# Computed distance to the site's neighbours and change in volume per atom of selected point defects in crystals that contain molybdenum

This file covers 8 point defects in crystals that contain molybdenum. Their distance to the site's neighbours and change in volume per atom are results of calculations with PET-MAD-S 1.6+D3(BJ) in UPET, not measured values.

| crystal | crystal structure | defect | mean distance to neighbours (Å) | change in volume (%) |
|---|---|---|---|---|
| MoSeS | P-3m1 | 8.33% Bi | 2.774 | 2.8 |
| MoS2 | P6_3/mmc | 6.25% I | 2.753 | 3.5 |
| MoSe2 | R3m | As-doped, cell of 36 atoms | 2.544 | -0.4 |
| Mo2TeSe3 | P3m1 | As-doped, −3% biaxial strain in the (0001) plane, cell of 24 atoms | 2.537 | -0.1 |
| W3MoSe4S4 | Pm | P-doped, cell of 24 atoms | 2.419 | 0.0 |
| MoTeSe | P-6m2 | P-doped, cell of 24 atoms | 2.396 | -1.3 |
| Mo4SeS7 | Cm | 12.5% Cr | 2.335 | -0.4 |
| WMo3S8 | Pmm2 | 16.7% Cr | 2.332 | -0.4 |

- MoSeS with 8.33% Bi shows the largest distance to the site's neighbours in the set, 2.774 Å, while WMo3S8 with 16.7% Cr shows the smallest, 2.332 Å.
- In general, a larger distance to the site's neighbours is accompanied by a larger change in volume per atom, with some exceptions.
- As-doped MoSe2 and P-doped W3MoSe4S4 run against the tendency: with a distance to the site's neighbours of 2.544 Å against 2.419 Å, As-doped MoSe2 has the larger distance to the site's neighbours, whereas its change in volume per atom, -0.4 % against 0.0 %, is smaller.
- P-doped MoTeSe and WMo3S8 with 16.7% Cr also do not follow the tendency. The distance to the site's neighbours of P-doped MoTeSe is 2.396 Å and that of WMo3S8 with 16.7% Cr is 2.332 Å, so P-doped MoTeSe has the larger distance to the site's neighbours. Its change in volume per atom, however, is -1.3 %, which is smaller than the -0.4 % of WMo3S8 with 16.7% Cr.